VASP was used with PBE to calculate density of states near the Fermi level, degree of spin polarisation near the Fermi level and maximum atomic spin moment. The calculations cover 10 crystals of two elements. The table below gives the results.

```json
[
  {"crystal": "MnO", "structure": "wurtzite", "DOS within 0.2 eV of the Fermi level (states/eV per atom)": 0.075, "degree of spin polarisation (%)": 87, "max. spin moment of an atom (μB)": 4.435},
  {"crystal": "CrP", "structure": "rock salt", "DOS within 0.2 eV of the Fermi level (states/eV per atom)": 0.564, "degree of spin polarisation (%)": 53, "max. spin moment of an atom (μB)": 2.779},
  {"crystal": "FePt", "structure": "WC type", "DOS within 0.2 eV of the Fermi level (states/eV per atom)": 0.855, "degree of spin polarisation (%)": 55, "max. spin moment of an atom (μB)": 2.875},
  {"crystal": "Fe3Pb", "structure": "Fm-3m", "DOS within 0.2 eV of the Fermi level (states/eV per atom)": 0.976, "degree of spin polarisation (%)": 52, "max. spin moment of an atom (μB)": 2.645},
  {"crystal": "Co5Pd3", "structure": "P-6m2", "DOS within 0.2 eV of the Fermi level (states/eV per atom)": 1.083, "degree of spin polarisation (%)": 57, "max. spin moment of an atom (μB)": 1.855},
  {"crystal": "NbMn", "structure": "Cmmm", "DOS within 0.2 eV of the Fermi level (states/eV per atom)": 1.158, "degree of spin polarisation (%)": 38, "max. spin moment of an atom (μB)": 0.949},
  {"crystal": "ZrNi5", "structure": "F-43m", "DOS within 0.2 eV of the Fermi level (states/eV per atom)": 1.167, "degree of spin polarisation (%)": 23, "max. spin moment of an atom (μB)": 0.277},
  {"crystal": "Ni7Pt", "structure": "Fm-3m", "DOS within 0.2 eV of the Fermi level (states/eV per atom)": 1.624, "degree of spin polarisation (%)": 77, "max. spin moment of an atom (μB)": 0.759},
  {"crystal": "NdPt5", "structure": "P6/mmm", "DOS within 0.2 eV of the Fermi level (states/eV per atom)": 1.726, "degree of spin polarisation (%)": 58, "max. spin moment of an atom (μB)": 3.036},
  {"crystal": "NdB6", "structure": "Pm-3m", "DOS within 0.2 eV of the Fermi level (states/eV per atom)": 1.993, "degree of spin polarisation (%)": 96, "max. spin moment of an atom (μB)": 3.164}
]
```

In this table, the density of states near the Fermi level and the degree of spin polarisation near the Fermi level show no clear relation. The density of states near the Fermi level is highest for NdB6 (1.993 states/eV per atom) and lowest for MnO (0.075 states/eV per atom).